## Calculated elastic constant C12, mean nearest-neighbour distance, electron–phonon coupling constant and c-axis phonon-limited resistivity at 300 K of crystals of two elements

We calculated the elastic constant C12, mean nearest-neighbour distance, electron–phonon coupling constant and c-axis phonon-limited resistivity at 300 K of 6 crystals of two elements with r2SCAN, running the unnamed code, and the values are set out in the table below.

\begin{tabular}{lrrrr}
\hline
crystal & C12 (GPa) & mean nearest-neighbour distance (Å) & electron–phonon coupling λ & c-axis phonon-limited resistivity at 300 K (μΩ cm) \\
\hline
TaSi2 (P6\_422) & 75.2 & 2.57 & 0.4 & 21.0 \\
YB2 (P6/mmm) & 49.1 & 2.17 & 0.4 & 15.6 \\
NiW (P4/mmm) & 127.6 & 2.64 & 0.5 & 19.4 \\
AlRu (CsCl type) & 157.4 & 2.58 & 0.4 & 6.9 \\
ScS (NiAs type) & 47.9 & 2.63 & 0.3 & 19.7 \\
TaB2 (P6/mmm) & 149.7 & 2.00 & 1.1 & 11.7 \\
\hline
\end{tabular}

As a tendency, the elastic constant C12 decreased across the table as the c-axis phonon-limited resistivity at 300 K increased. One exception was TaSi2: its c-axis phonon-limited resistivity at 300 K was higher than that of YB2 (21.0 μΩ cm against 15.6 μΩ cm), yet its elastic constant C12, 75.2 GPa, was higher than the 49.1 GPa of YB2.

With a c-axis phonon-limited resistivity at 300 K of 19.4 μΩ cm for NiW and 19.7 μΩ cm for ScS, the two were almost equal in this respect, yet their elastic constant C12 differed clearly, at 127.6 GPa against 47.9 GPa. Among the crystals of the table, AlRu had the highest elastic constant C12, at 157.4 GPa, and ScS the lowest, at 47.9 GPa.